Point defects in crystals that contain iron: density of states near the Fermi level, distance to the site's neighbours and maximum atomic spin moment

The table lists the density of states near the Fermi level, distance to the site's neighbours and maximum atomic spin moment of 17 point defects in crystals that contain iron. All values were calculated with PBEsol in Quantum ESPRESSO 7.5.

```
crystal	crystal structure	defect	DOS within 0.4 eV of the Fermi level (states/eV per atom)	mean distance to neighbours (Å)	max. spin moment of an atom (μB)
FeNi3Pt2	P4/mmm	25% Ag	1.179	2.65	2.8
MnFe2Ni9	P4/mmm	11.1% Au	0.714	2.59	3.5
FeBr2	–	25% Cu, sheet	0.860	2.58	3.5
Fe2NiPt	P4/mmm	12.5% Co	0.793	2.58	2.8
Fe3Ni	Fm-3m	Ag-doped, cell of 32 atoms	1.015	2.53	2.7
FeNi	P4/mmm	25% Pt, +0.75% biaxial strain in the (001) plane	0.754	2.53	2.7
MnFeCo3Ni3	P4mm	16.7% Pd	1.173	2.52	2.8
Mn3Fe3Si2	P-6m2	16.7% Ga	1.060	2.52	1.5
FeCo5	P-6m2	20% Al	1.039	2.50	2.3
Fe2Ni9Pt	P4/mmm	11.1% Cu	1.023	2.50	2.8
FeCo2Ni	P4/mmm	25% Zn	1.026	2.49	2.6
Ti3Fe5	Im-3m	8.33% Co	0.720	2.47	2.4
Fe2B	I4/mcm	25% Mn	0.916	2.46	1.8
ZrFe2	cubic Laves	Co-doped, cell of 24 atoms	0.944	2.45	1.8
MnFe	CsCl type	25% Ni	1.528	2.41	2.0
FeCoB2	Pmn2_1	25% Al	0.527	2.21	0.5
LiFeO2	I4_1/amd	Zn-doped, cell of 32 atoms	0.571	2.07	2.6
```

Of all crystals listed, FeNi3Pt2 with 25% Ag has the largest distance to the site's neighbours (2.65 Å). Zn-doped LiFeO2 has the smallest distance to the site's neighbours (2.07 Å). There is a tendency for maximum atomic spin moment and distance to the site's neighbours to move in the same direction. Crystals with a larger maximum atomic spin moment mostly show a larger distance to the site's neighbours. The trend does not hold for Zn-doped LiFeO2 and Mn3Fe3Si2 with 16.7% Ga. Zn-doped LiFeO2 has a larger maximum atomic spin moment than Mn3Fe3Si2 with 16.7% Ga (2.6 μB and 1.5 μB). Its distance to the site's neighbours of 2.07 Å is still smaller than the 2.52 Å of Mn3Fe3Si2 with 16.7% Ga. The mean distance to the site's neighbours is 2.55 Å for the 8 crystals that contain nickel. It is 2.41 Å for all other crystals listed.